Each row below is one of 7 films that contain selenium, with its electron affinity, minimum direct gap and ionisation energy as calculated by SIESTA using PBEsol. The structures used here were relaxed beforehand with HSE06.

| crystal | crystal structure | film | electron affinity (eV) | minimum direct gap (eV) | ionisation energy (eV) |
|---|---|---|---|---|---|
| Sr5TeSe4(001) | I4/m | 12.6 Å | 1.953 | 2.44 | 4.39 |
| Pb5Te3Se2(11-20) | R-3m | 4.5 Å | 3.411 | 1.38 | 4.79 |
| MgSn2Pb2Se5(010) | Imm2 | 12.0 Å | 3.534 | 0.90 | 4.23 |
| Mg6Se5S(010) | C2/m | 11.5 Å | 3.697 | 1.25 | 4.94 |
| Zn4CdTeSe4(11-20) | R3m | 8.2 Å | 3.831 | 1.73 | 5.56 |
| HfCu2Se3(110) | C2/m | 7.5 Å | 4.050 | 1.30 | 5.35 |
| Zn3Hg2Se5(100) | Imm2 | 8.2 Å | 4.254 | 1.43 | 5.68 |

Looking at ionisation energy and electron affinity side by side, most crystals with a higher ionisation energy also show a larger electron affinity. An example that goes the other way: the ionisation energy of Sr5TeSe4(001) (4.39 eV) is higher than that of MgSn2Pb2Se5(010) (4.23 eV), and still Sr5TeSe4(001) has a smaller electron affinity, 1.953 eV compared with 3.534 eV. If you sort by ionisation energy, Zn3Hg2Se5(100) comes out on top with 5.68 eV, while MgSn2Pb2Se5(010) sits at the bottom with 4.23 eV.